### Table of density of states near the Fermi level, formation energy and volume per atom for crystals that contain palladium

The table lists density of states near the Fermi level, formation energy and volume per atom for 9 crystals that contain palladium, calculated at the PBEsol level with GPAW. Values of mean atomic mass come from the chemical formula rather than from the calculations.

```
crystal	DOS within 0.2 eV of the Fermi level (states/eV per atom)	formation energy (eV/atom)	mean atomic mass (u)	volume per atom (Å³)
Ni3PdSn4 (Pm)	0.291	-0.328	94.67	16.97
InPd (CsCl type)	0.348	-0.535	110.62	17.08
CuPd2Sn (P2_1/m)	0.352	-0.397	98.77	15.16
InCuAgPd (P3m1)	0.376	-0.007	98.16	16.20
Pd2B (I4/mcm)	0.393	-0.131	74.55	11.56
CuAuPdSn (P3m1)	0.438	-0.011	121.41	18.33
Pd4Se (P-42_1c)	0.461	-0.156	100.93	15.40
Pd4Bi3Sb (P-6m2)	0.495	-0.353	146.80	21.63
TiPd4Ge (P-6m2)	0.725	-0.484	91.03	14.77
```

A larger volume per atom generally goes with a higher mean atomic mass across these crystals. Compare Ni3PdSn4 with CuPd2Sn: the volume per atom is 16.97 Å³ against 15.16 Å³, while the mean atomic mass is 94.67 u against 98.77 u, so the mean atomic mass of Ni3PdSn4 is lower despite its larger volume per atom. The volumes per atom span 11.56 Å³ (Pd2B) to 21.63 Å³ (Pd4Bi3Sb).